**Computed density and volume per atom for crystals that contain lead**

For 13 crystals that contain lead, the density and volume per atom were obtained from PW91 calculations in GPAW and are collected in the following table. The mean atomic mass is included for reference and is derived from the chemical formula rather than from the calculations.

| crystal | structure | mean atomic mass (u) | density (g/cm³) | volume per atom (Å³) |
|---|---|---|---|---|
| SrZrTiPbO6 | F-43m | 53.0 | 6.60 | 13.33 |
| HfTiPb2O6 | Amm2 | 73.7 | 8.76 | 13.97 |
| SiGePbC | R3m | 80.0 | 6.49 | 20.47 |
| PbClF | P4/nmm | 87.2 | 6.96 | 20.82 |
| SiPb | I-4m2 | 117.6 | 7.93 | 24.64 |
| Mg2Pb | antifluorite | 85.3 | 5.19 | 27.29 |
| HgPb2Se3 | P-3m1 | 142.0 | 8.45 | 27.89 |
| SiPb | zinc blende | 117.6 | 6.34 | 30.81 |
| Pb2TeS | P4/mmm | 143.5 | 7.60 | 31.35 |
| LaPb2 | P6/mmm | 184.4 | 9.51 | 32.22 |
| Pb4Te3S | Pm-3m | 155.5 | 7.75 | 33.30 |
| Pb4Te3Se | Pm-3m | 161.3 | 7.91 | 33.86 |
| BaPbAsI | Pmm2 | 136.6 | 4.45 | 51.02 |

Of all entries, BaPbAsI shows the largest volume per atom (51.02 Å³) and SrZrTiPbO6 the smallest (13.33 Å³). In most cases, the volume per atom is larger where the mean atomic mass is higher. An exception is found for LaPb2 and BaPbAsI. The mean atomic mass of LaPb2 is higher (184.4 u against 136.6 u), yet its volume per atom is smaller (32.22 Å³ against 51.02 Å³).